Below are surface energy and minimum direct gap for 15 films that contain chlorine, as obtained from calculations with PBEsol in VASP 6.6.1.

```
crystal          crystal structure    film  surface energy (J/m²)  minimum direct gap (eV)
Rb2TiCl6(111)                Fm-3m  17.1 Å                  0.069                     2.19
Cs2SnBrCl5(100)               I4mm  14.8 Å                  0.095                     2.34
CuCl(11-20)               wurtzite   3.7 Å                  0.119                     1.66
Cs5Br4Cl(100)                 I4/m   5.6 Å                  0.127                     4.15
KCl(001)                 rock salt   6.2 Å                  0.129                     4.99
PbHCl(11-20)              P6_3/mmc   7.8 Å                  0.151                     0.86
BaSrCl4(101)                P4/mmm   4.1 Å                  0.210                     4.98
NaAgBrCl(11-20)                R3m   4.1 Å                  0.215                     2.70
Cd2PCl(11-20)                 P3m1   6.4 Å                  0.266                     1.16
K2Na3Cl5(100)               I4/mmm   6.3 Å                  0.277                     4.08
BaCl2(001)                    Pnma  14.0 Å                  0.279                     5.13
PbClF(100)                  P4/nmm   6.1 Å                  0.379                     3.49
AgCl(110)                rock salt   9.6 Å                  0.387                     0.88
YH2Cl(11-20)                P6/mmm  15.2 Å                  0.581                     0.72
Sr2CN2Cl2(100)                C2/m   4.8 Å                  0.627                     3.81
```

In this table, minimum direct gap and surface energy appear unrelated. The minimum direct gap ranges from 0.72 eV for YH2Cl(11-20) to 5.13 eV for BaCl2(001).